# How crystals with the zinc-blende structure compare in minimum direct gaps

For 10 crystals with the zinc-blende structure, we calculate the minimum direct gaps with PBEsol, running the calculations in FLEUR, and collect the results in the table below. All calculations start from crystal structures that LDA has already relaxed. The formula alone fixes the mean atomic mass, so this column is not a computed result.

```json
[
  {"crystal": "ZnS", "mean atomic mass (u)": 48.72, "minimum direct gap (eV)": 2.21},
  {"crystal": "AlAs", "mean atomic mass (u)": 50.95, "minimum direct gap (eV)": 2.03},
  {"crystal": "BAs", "mean atomic mass (u)": 42.87, "minimum direct gap (eV)": 3.27},
  {"crystal": "TiC", "mean atomic mass (u)": 29.94, "minimum direct gap (eV)": 0.32},
  {"crystal": "BP", "mean atomic mass (u)": 20.89, "minimum direct gap (eV)": 3.41},
  {"crystal": "BN", "mean atomic mass (u)": 12.41, "minimum direct gap (eV)": 8.88},
  {"crystal": "SiGe", "mean atomic mass (u)": 50.36, "minimum direct gap (eV)": 1.79},
  {"crystal": "AlN", "mean atomic mass (u)": 20.49, "minimum direct gap (eV)": 4.23},
  {"crystal": "BSb", "mean atomic mass (u)": 66.28, "minimum direct gap (eV)": 2.84},
  {"crystal": "ZnSe", "mean atomic mass (u)": 72.18, "minimum direct gap (eV)": 1.36}
]
```

Sort the crystals by minimum direct gap, and their mean atomic masses mostly run the other way. The trend does not hold for BSb and TiC. The minimum direct gap of BSb (2.84 eV) exceeds that of TiC (0.32 eV), while the mean atomic mass of BSb (66.28 u) is higher than the 29.94 u of TiC. BN has the largest minimum direct gap in the table, 8.88 eV, while TiC has the smallest, 0.32 eV. Among the crystals, 4 contain boron. Their mean minimum direct gap is 4.60 eV, against 1.99 eV for all the others. Swapping one element for its heavier neighbour in the same group lowers the minimum direct gap each time: BN 8.88 eV, BP 3.41 eV, BAs 3.27 eV, BSb 2.84 eV.